For 15 aluminium vacancies, the outward shift of the neighbours and defect formation energy were calculated with SevenNet-0 using SevenNet 0.13.0 and are given below.

```
crystal,crystal structure,defect,mean outward shift of neighbours (Å),defect formation energy (eV)
AlGa3O6,R3,"Al vacancy, cell of 39 atoms",0.19,11.75
Mg2Al3GaO8,R-3m,"Al vacancy, cell of 27 atoms",0.25,11.72
AlGaO3,R32,"Al vacancy, cell of 39 atoms",0.18,11.46
Al3InO6,R3,"Al vacancy (site 2 of 3), cell of 39 atoms",0.20,11.31
ZrHfAl4C5,R3m,"Al vacancy (site 4 of 4), cell of 32 atoms",0.14,4.79
AlGa3P4,Pmm2,"Al vacancy, cell of 31 atoms",-0.29,3.36
AlCo,CsCl type,"Al vacancy, cell of 31 atoms",0.02,3.34
AlP,zinc blende,"Al vacancy, cell of 53 atoms",-0.27,3.09
Al5InAs3P3,Cm,"Al vacancy (site 1 of 5), cell of 23 atoms",0.16,2.83
TiTaAl2,Amm2,"Al vacancy (next to 4 Al, 6 Ta and 2 Ti), cell of 23 atoms",0.00,2.79
Al2Pd,antifluorite,"Al vacancy, cell of 47 atoms",0.06,1.95
Al2Rh,P4/mmm,"Al vacancy, cell of 23 atoms",-0.10,1.44
TiTaAl6,P-6m2,"Al vacancy (site 2 of 2), cell of 23 atoms",-0.03,1.37
VAl3,I4/mmm,"Al vacancy (site 2 of 2), cell of 35 atoms",-0.04,1.00
AlCu,C2/m,"Al vacancy (next to 6 Al and 6 Cu), cell of 29 atoms",-0.06,0.35
```

A general tendency is observed for the outward shift of the neighbours and the defect formation energy to rise together. The tendency is not followed by the Al vacancy in Al2Pd and the Al vacancy in AlGa3P4. Although the outward shift of the neighbours of the Al vacancy in Al2Pd is larger (0.06 Å against -0.29 Å), its defect formation energy is lower than that of the Al vacancy in AlGa3P4 (1.95 eV against 3.36 eV). The Al vacancy in TiTaAl6 and the Al vacancy in AlP constitute a further case that runs counter to the tendency. The outward shift of the neighbours is larger for the Al vacancy in TiTaAl6, at -0.03 Å versus -0.27 Å, whereas the defect formation energy is lower for the Al vacancy in TiTaAl6 (1.37 eV) than for the Al vacancy in AlP (3.09 eV). With 0.25 Å, the outward shift of the neighbours of the Al vacancy in Mg2Al3GaO8 is the largest in the table. That of the Al vacancy in AlGa3P4, -0.29 Å, is the smallest.

Defect energies are stated for neutral defects, with atoms exchanged with the pure elements.